We look at 8 crystals of space group R-3m in this table. The band gap and density were calculated with PBE, using the unnamed plane-wave code.

```
crystal  band gap (eV)  density (g/cm³)
NaH3               2.0              1.0
KP3                0.8              1.6
K2ICl              3.7              2.6
Mg2NCl             2.2              2.8
Al3C2              0.0              3.0
Sc4BP3             0.0              3.3
YF                 0.0              4.5
Zn                 0.0              7.0
```

In most cases a larger band gap goes with a lower density. Take K2ICl and NaH3. The band gap of K2ICl is larger, 3.7 eV against 2.0 eV. But its density is higher, 2.6 g/cm³ against 1.0 g/cm³.

Band gaps from PBE are usually smaller than measured ones. One known trend: PBE gives slightly larger volumes than measured. The densities it gives are then slightly too low.